Calculated mean nearest-neighbour distance and maximum zone-centre phonon frequency without LO shift of crystals that contain lead

Calculations with PET-MAD-S 1.6 in UPET provided the mean nearest-neighbour distance and maximum zone-centre phonon frequency without LO shift of 12 crystals that contain lead, which are presented in the following table. Calculations of this type leave open whether all of these crystals can be made. Several of them exist only on paper.

| crystal | mean nearest-neighbour distance (Å) | max. phonon at Γ, no LO shift (cm⁻¹) |
|---|---|---|
| SiPb2C (Pmm2) | 2.2300 | 878.8 |
| K2SnPbH6 (P4/mmm) | 2.3556 | 960.2 |
| Si10Ge5Pb (P1) | 2.3835 | 492.0 |
| K2PbClF6 (Fm-3m) | 2.3873 | 496.0 |
| Mg2Zn3PbTe6 (P3m1) | 2.7294 | 281.2 |
| Ge3SnPb4 (R3m) | 2.7477 | 205.8 |
| La2CdPd4Pb (P-3m1) | 2.8815 | 144.3 |
| Sn2Pb2SeS3 (R3m) | 2.9595 | 240.7 |
| Pb4SeS3 (Pmmm) | 2.9973 | 215.9 |
| HgPb3Se4 (R-3m) | 3.0210 | 150.6 |
| Pb5Br8Cl2 (P4/n) | 3.0634 | 190.6 |
| Sn4PbTe4Se (I4mm) | 3.0690 | 127.0 |

The data suggest an inverse tendency: where the mean nearest-neighbour distance is larger, the maximum zone-centre phonon frequency without LO shift is usually lower. One departure from the trend concerns Sn2Pb2SeS3 and Ge3SnPb4. With 2.9595 Å against 2.7477 Å, Sn2Pb2SeS3 has the larger mean nearest-neighbour distance, but its maximum zone-centre phonon frequency without LO shift (240.7 cm⁻¹) is higher than that of Ge3SnPb4 (205.8 cm⁻¹).